### A table of lattice parameter a and density for crystals of space group I4/m that contain tungsten

For 10 crystals of space group I4/m that contain tungsten, the lattice parameter a and density were calculated with SevenNet-l3i5 in SevenNet 0.13.0, and the table gathers the results.

```
crystal   a (Å)  density (g/cm³)
Sr2CuWO6  5.452            6.632
Sr2CoWO6  5.607            6.596
Sr2NiWO6  5.627            6.666
Sr2MgWO6  5.649            6.166
Ni4W      5.713           11.876
Ru4W      6.118           13.559
Ir4W      6.181           21.388
Pd4W      6.217           13.331
Au4W      6.460           18.284
VW4N5     7.035           14.070
```

In most rows, density and lattice parameter a move together: a higher density usually comes with a larger lattice parameter a. Sr2CuWO6 and Sr2MgWO6 do not fit the pattern. The density of Sr2CuWO6, 6.632 g/cm³, is higher than that of Sr2MgWO6, 6.166 g/cm³, but its lattice parameter a is smaller: 5.452 Å versus 5.649 Å.